We start from a table of 13 point defects in crystals that contain aluminium. For each one it gives the density of states near the Fermi level and substitution energy, as calculated with r2SCAN in the unnamed code.

\begin{tabular}{lrrrr}
\hline
crystal & crystal structure & defect & DOS within 0.4 eV of the Fermi level (states/eV per atom) & substitution energy (eV) \\
\hline
AlAg6Bi & Pmm2 & Zn-doped, cell of 32 atoms & 0.25 & 0.1 \\
TiTaAl2 & P2/m & Sn-doped, cell of 36 atoms & 0.79 & 0.3 \\
Al5Mo & P6\_322 & Sn-doped, cell of 36 atoms & 0.19 & 1.3 \\
AlSi2O6 & C222 & Ga-doped, cell of 36 atoms & 0.62 & 3.5 \\
ScAl & R-3m & Cd-doped, +4.5\% biaxial strain in the (111) plane, cell of 32 atoms & 0.53 & 0.1 \\
Al8Mo3 & C2/m & Ge-doped, cell of 33 atoms & 0.19 & 0.9 \\
Al2Ni3Cu3 & P-4m2 & Pd-doped, cell of 32 atoms & 0.36 & -0.2 \\
Al & I4/mmm & Mg-doped, cell of 36 atoms & 0.35 & 0.2 \\
AlGa8Ni6 & R-3 & Ge-doped, cell of 30 atoms & 0.26 & 0.5 \\
AlPt & P2\_13 & Cu-doped, cell of 32 atoms & 0.12 & 1.4 \\
AlPd & P2\_13 & Pt-doped, cell of 32 atoms & 0.26 & -0.5 \\
AlRu & CsCl type & Cu-doped, cell of 32 atoms & 0.78 & 2.4 \\
AlP & NiAs type & Si-doped, cell of 48 atoms & 0.18 & 2.1 \\
\hline
\end{tabular}

The substitution energy does not follow the density of states near the Fermi level in any clear way for these crystals. Compare Sn-doped TiTaAl2 with Cu-doped AlRu. Their densities of states near the Fermi level are almost equal, 0.79 states/eV per atom and 0.78 states/eV per atom, while their substitution energies differ clearly: 0.3 eV against 2.4 eV. We consider neutral defects only, with energies given for atoms exchanged with the pure elements.